Crystals of three elements and their minimum direct gaps

I calculated the minimum direct gaps of 11 crystals of three elements with PBEsol, running SIESTA, and set out the values in the table below. Before these calculations, I relaxed the structures with a different method, PBE. The column of mean atomic masses stands apart from the others: its values follow from the composition alone.

\begin{tabular}{lrr}
\hline
crystal & mean atomic mass (u) & minimum direct gap (eV) \\
\hline
K2SnBr6 (P4/mnc) & 75 & 1.45 \\
TaNbO5 (Cm) & 51 & 2.69 \\
ScGaO3 (I4/mcm) & 33 & 2.68 \\
ZrSi2N4 (I-42d) & 29 & 3.11 \\
K5Sr2As3 (I4/mmm) & 60 & 0.16 \\
LaScO3 (I4/mcm) & 46 & 3.24 \\
Sn4SeS7 (R3m) & 65 & 0.91 \\
ScAl3O6 (P-3m1) & 22 & 3.99 \\
AlCuSe2 (I-42d) & 62 & 0.95 \\
Li2ZrO3 (C2/c) & 26 & 3.77 \\
ZrTi3O8 (Cm) & 30 & 2.91 \\
\hline
\end{tabular}

- Of the crystals in the table, ScAl3O6 has the largest minimum direct gap, 3.99 eV, and K5Sr2As3 the smallest, 0.16 eV.
- A higher mean atomic mass goes, in most cases, with a smaller minimum direct gap.
- Consider K2SnBr6 and K5Sr2As3. The mean atomic mass is 75 u for K2SnBr6 and 60 u for K5Sr2As3, so K2SnBr6 has the higher mean atomic mass. Its minimum direct gap, however, is larger: 1.45 eV, as against 0.16 eV.
- If I take only the 6 crystals that contain oxygen, the mean minimum direct gap comes to 3.21 eV. The remaining crystals give a mean of 1.32 eV.